**Longitudinal speed of sound, Debye temperature and bulk modulus for a set of crystals of space group Amm2**

Values of longitudinal speed of sound, Debye temperature and bulk modulus for 13 crystals of space group Amm2 are given below. They were calculated with UPET 0.3.1 at the PET-OMat-S level. Mean atomic masses are given from the formula and are not calculation results.

```
crystal	longitudinal speed of sound (km/s)	mean atomic mass (u)	elastic Debye temperature (K)	bulk modulus (GPa)
Ta2WMoN4	6.6	87.2	556	350.00
Ta2V3CN4	8.0	58.3	733	331.07
TaWMo2P4	6.4	85.1	505	208.08
Ni3Pd2RuSi3	5.9	63.8	417	197.16
Co5Pd	5.5	66.8	435	173.76
Pd2Pt4Ge3	3.9	134.6	204	169.82
Co2Ni2Pd3Pt	4.8	93.7	367	160.23
Co9Pd	5.4	63.7	446	158.50
Zr2NiPt	4.6	109.1	265	150.27
NiCu2Sn	4.5	76.1	316	125.72
Co3Cu3Sb2	4.5	76.4	315	123.28
CuAg3Au2Sn2	3.0	127.3	128	83.17
Cd4TeSeS2	3.5	90.0	183	44.44
```

Of all crystals listed, Ta2V3CN4 has the highest longitudinal speed of sound (8.0 km/s) and CuAg3Au2Sn2 the lowest (3.0 km/s). Where the longitudinal speed of sound is higher, the Debye temperature is mostly higher too. Compare Ni3Pd2RuSi3 with Co9Pd. The longitudinal speed of sound is 5.9 km/s for Ni3Pd2RuSi3 and 5.4 km/s for Co9Pd. The Debye temperature is 417 K for Ni3Pd2RuSi3 and 446 K for Co9Pd, so Ni3Pd2RuSi3 has the lower Debye temperature despite its higher longitudinal speed of sound.